### Calculated values of band gap and volume per atom for crystals that contain germanium

We calculated the band gap and volume per atom of 10 crystals that contain germanium with MS-PBEl as implemented in VASP 6.6.1, and the values are collected in the table. The values of mean atomic mass were taken from the formulas and were not part of the computed results.

| crystal | mean atomic mass (u) | band gap (eV) | volume per atom (Å³) |
|---|---|---|---|
| TiGeO4 (I-4m2) | 30.7 | 2.81 | 11.3 |
| Ge3N4 (I-43d) | 39.1 | 2.07 | 11.3 |
| HfGe5N8 (I-4) | 46.7 | 1.62 | 12.0 |
| Ge3SnO8 (Immm) | 38.7 | 1.48 | 10.3 |
| Nb2Co2SiGe (P-4m2) | 67.4 | 1.08 | 14.8 |
| TiNiGe (half-Heusler) | 59.7 | 0.63 | 14.8 |
| Hf6Ta2Si2GeC (C2) | 131.1 | 0.00 | 16.9 |
| V2Si3Ge (Amm2) | 43.1 | 0.00 | 13.1 |
| WMoSi2Ge2 (Cmmm) | 80.2 | 0.00 | 14.2 |
| Ni3Ge (Cu3Au type) | 62.2 | 0.00 | 11.0 |

A tendency was seen for the volume per atom to be larger in crystals with a higher mean atomic mass. For Ni3Ge and V2Si3Ge, the relation was reversed: Ni3Ge had the higher mean atomic mass (62.2 u, compared with 43.1 u), yet its volume per atom (11.0 Å³) was smaller than that of V2Si3Ge (13.1 Å³). The mean volume per atom was 14.8 Å³ among the 4 crystals that contain silicon and 11.8 Å³ among those that did not. Among these crystals, the volume per atom reached its maximum of 16.9 Å³ for Hf6Ta2Si2GeC and its minimum of 10.3 Å³ for Ge3SnO8.